We look at 17 crystals of three elements. The table gives their band gap and effective hole mass. The values were calculated in VASP 6.6.1 with SG4.

| crystal | band gap (eV) | hole mass (mₑ) |
|---|---|---|
| AlAgTe2 (P-4m2) | 0.61 | 0.205 |
| Al2SbAs (R3m) | 0.39 | 0.191 |
| Mg3BeC2 (Pn-3m) | 0.55 | 0.355 |
| Ca2MgO3 (P-3m1) | 3.91 | 0.882 |
| Cd2GeO4 (I-42d) | 1.09 | 1.557 |
| MgBeC (half-Heusler) | 0.75 | 0.406 |
| HfCdN2 (I4_1/amd) | 0.64 | 0.582 |
| MgCd4Te5 (R3m) | 0.93 | 0.205 |
| Bi2TeO6 (Cmce) | 1.36 | 2.698 |
| MgGeN2 (I-42d) | 2.58 | 0.528 |
| MgGeSb2 (I-42d) | 0.33 | 0.073 |
| Al3InO4 (Amm2) | 2.11 | 0.947 |
| Al6As5N (P31m) | 0.66 | 0.297 |
| Ba2MgO3 (P-3m1) | 2.00 | 1.017 |
| MgGeAs2 (I-42d) | 0.71 | 0.135 |
| MgBe7C4 (P-43m) | 0.77 | 0.347 |
| LaLuSe3 (Pnma) | 1.67 | 0.357 |

Bi2TeO6 has the largest effective hole mass in the table, 2.698 mₑ. The smallest effective hole mass belongs to MgGeSb2, with 0.073 mₑ. As a rule, the band gap is larger in the crystals whose effective hole mass is larger. The rule is not strict. The trend has exceptions. One is Cd2GeO4. Its effective hole mass is 1.557 mₑ, above the 0.528 mₑ of MgGeN2. But its band gap, 1.09 eV, is smaller than the 2.58 eV of MgGeN2. The mean effective hole mass is 1.420 mₑ for the 5 crystals that contain oxygen. For the others it is 0.307 mₑ.